Listed below are the Poisson's ratio, mean nearest-neighbour distance and Debye temperature of 10 crystals that contain silicon, as calculated with MACE-MPA-0 in MACE.

| crystal | Poisson's ratio | mean nearest-neighbour distance (Å) | elastic Debye temperature (K) |
|---|---|---|---|
| Si3N4 (I-43d) | 0.2538 | 1.755 | 1035.5 |
| Mg2SiO4 (spinel) | 0.2238 | 1.801 | 871.1 |
| Mg3ZnSi4N8 (P1) | 0.2457 | 1.836 | 816.9 |
| Li8SiSnO8 (Amm2) | 0.2621 | 1.879 | 604.1 |
| Sr2HfSiO6 (Fm-3m) | 0.2453 | 2.034 | 598.7 |
| Y2Si2O7 (P2_1/c) | 0.2941 | 1.757 | 549.0 |
| Si3Se2O4 (C2) | 0.3118 | 1.777 | 391.9 |
| HfIr2MoSi2 (Pmn2_1) | 0.3291 | 2.493 | 358.1 |
| CoPt3Si3Ge (Pm) | 0.3312 | 2.402 | 332.4 |
| TaNbSiC (Pmm2) | 0.3605 | 2.368 | 316.6 |

In most cases, the crystal with the higher Poisson's ratio has the lower Debye temperature. An exception: Si3N4 has a Poisson's ratio of 0.2538 and Sr2HfSiO6 one of 0.2453, so the Poisson's ratio of Si3N4 is higher. Even so, the Debye temperature of Si3N4 (1035.5 K) is higher than that of Sr2HfSiO6 (598.7 K). The Debye temperature is highest for Si3N4 (1035.5 K) and lowest for TaNbSiC (316.6 K). A calculation of this kind doesn't tell us whether a crystal can be made. Some of the crystals listed here exist only on paper.